Formation energy, elastic constant C11, minimum optical phonon frequency and lattice parameter a for a set of crystals with the half-Heusler structure

Collected here are the formation energy, elastic constant C11, minimum optical phonon frequency and lattice parameter a of 7 crystals with the half-Heusler structure, as obtained from LDA calculations in VASP.

```
crystal  formation energy (eV/atom)  C11 (GPa)  min. optical phonon at Γ (cm⁻¹)  a (Å)
HfRhP                        -1.062      249.6                              218  5.861
ZrPtGe                       -1.046      232.6                              180  6.102
HfPtGe                       -1.015      238.1                              176  6.066
TiPtGe                       -0.907      235.4                              203  5.883
AlCuAu                       -0.126      142.3                              166  5.761
MgCdGe                       -0.126       90.9                              142  6.313
NiRuSi                        0.025      237.6                              228  5.420
```

In most cases, a crystal with a higher minimum optical phonon frequency also has a higher elastic constant C11. For TiPtGe and HfPtGe the tendency does not hold. With 203 cm⁻¹, the minimum optical phonon frequency of TiPtGe is higher than the 176 cm⁻¹ of HfPtGe, yet its elastic constant C11, 235.4 GPa, is lower than 238.1 GPa.